Crystals that contain lithium: minimum direct gaps

Calculated values of the minimum direct gaps for 11 crystals that contain lithium are collected in the table. The calculations used rSCAN in VASP. The crystal structures were relaxed beforehand with PBEsol, a different method from the one used for these values. The mean atomic mass is not a result of the calculations. It follows directly from the formula.

| crystal | structure | mean atomic mass (u) | minimum direct gap (eV) |
|---|---|---|---|
| LiAlO2 | R-3m | 16 | 7.43 |
| Li2HfO3 | C2/c | 40 | 5.05 |
| Li2TaNbO6 | C2 | 38 | 4.21 |
| LiNbO3 | R3c | 30 | 3.94 |
| Li2TaNbO6 | R-3 | 38 | 3.44 |
| Li2PtF6 | P4_2/mnm | 36 | 2.98 |
| NaLi5P2 | P3m1 | 15 | 2.15 |
| LiGa2AgS4 | I-42m | 48 | 1.95 |
| LiBiO3 | R-3c | 53 | 1.03 |
| BaLiAs | P-6m2 | 73 | 0.90 |
| Li3TlSe2 | Cmme | 64 | 0.33 |

On the whole, the minimum direct gap is smaller where the mean atomic mass is higher. Against this tendency, Li2HfO3 has a higher mean atomic mass than NaLi5P2 (40 u against 15 u) and still a larger minimum direct gap (5.05 eV against 2.15 eV). A mean minimum direct gap of 4.18 eV is found for the 6 crystals that contain oxygen, and one of 1.66 eV for the others. The minimum direct gap ranges from 0.33 eV for Li3TlSe2 to 7.43 eV for LiAlO2.